**Films with (11-20) faces: density of states near the Fermi level, work function and mean nearest-neighbour distance**

The table below lists 6 films with (11-20) faces. For each crystal it gives the density of states near the Fermi level, work function and mean nearest-neighbour distance. All values were calculated with PBEsol in SIESTA.

| crystal | crystal structure | film | DOS within 0.2 eV of the Fermi level (states/eV per atom) | work function (eV) | mean nearest-neighbour distance (Å) |
|---|---|---|---|---|---|
| GaCuTe2(11-20) | R-3m | 6.0 Å | 0.76 | 4.7 | 2.6770 |
| Ti2Cu3W(11-20) | – | 8 Å, W at the surface | 0.96 | 4.0 | 2.4151 |
| Li2F(11-20) | CdI2 type | 5.8 Å | 0.15 | 1.9 | 1.8886 |
| NbP(11-20) | WC type | 9.9 Å | 0.54 | 3.9 | 2.4888 |
| HfWN2(11-20) | P-6m2 | 3.7 Å | 0.52 | 3.0 | 2.0419 |
| Hf2Nb(11-20) | – | 10 Å, Nb at the surface | 1.68 | 3.7 | 2.8210 |

The mean nearest-neighbour distance is largest for Hf2Nb(11-20). Its value is 2.8210 Å. The mean nearest-neighbour distance is smallest for Li2F(11-20). Its value is 1.8886 Å. A pattern appears when we sort by density of states near the Fermi level. As the density of states near the Fermi level becomes higher, the mean nearest-neighbour distance mostly becomes larger. Some crystals may break the pattern. The trend has exceptions, and Ti2Cu3W(11-20) and GaCuTe2(11-20) are one example. Ti2Cu3W(11-20) has a higher density of states near the Fermi level than GaCuTe2(11-20) (0.96 states/eV per atom versus 0.76 states/eV per atom). Still, the mean nearest-neighbour distance of Ti2Cu3W(11-20) is smaller (2.4151 Å versus 2.6770 Å).